Below are 11 bismuth-doped crystals that contain tin with their density of states near the Fermi level and distance to the site's neighbours, each calculated with PBE using the unnamed code.

```
crystal      crystal structure                             defect  DOS within 0.4 eV of the Fermi level (states/eV per atom)  mean distance to neighbours (Å)
Cu3AuSn4                  P2/m         Bi-doped, cell of 32 atoms                                                       0.37                            2.866
MgTiSnTe4                    –  Bi-doped, sheet, cell of 28 atoms                                                       0.54                            2.993
Zn3Ag3Sn2                 Pmm2         Bi-doped, cell of 32 atoms                                                       0.31                            3.194
GaSn                     I-4m2         Bi-doped, cell of 32 atoms                                                       0.50                            3.048
Li3Ag3Sn2                 Pmm2         Bi-doped, cell of 32 atoms                                                       0.27                            3.029
Si4GeSn3                    Cm         Bi-doped, cell of 32 atoms                                                       0.14                            2.807
Si2GeSn                    R3m         Bi-doped, cell of 28 atoms                                                       0.18                            2.718
Si3Ge2Sn2C3                R3m         Bi-doped, cell of 40 atoms                                                       0.13                            2.357
Si5Sn2Pb                    Cm         Bi-doped, cell of 32 atoms                                                       0.17                            2.767
Si9Sn5                     R3m         Bi-doped, cell of 42 atoms                                                       0.12                            2.783
Si3Sn                     C2/m         Bi-doped, cell of 32 atoms                                                       0.23                            2.755
```

The density of states near the Fermi level ranges from 0.12 states/eV per atom for Bi-doped Si9Sn5 to 0.54 states/eV per atom for Bi-doped MgTiSnTe4. Crystals with a higher density of states near the Fermi level mostly have a larger distance to the site's neighbours. Compare Bi-doped MgTiSnTe4 and Bi-doped Zn3Ag3Sn2: the density of states near the Fermi level is 0.54 states/eV per atom against 0.31 states/eV per atom, the distance to the site's neighbours 2.993 Å against 3.194 Å, so Bi-doped MgTiSnTe4 combines a higher density of states near the Fermi level with a distance to the site's neighbours that is smaller. Averaged over the 6 crystals that contain silicon, the density of states near the Fermi level is 0.16 states/eV per atom. The remaining crystals average 0.40 states/eV per atom.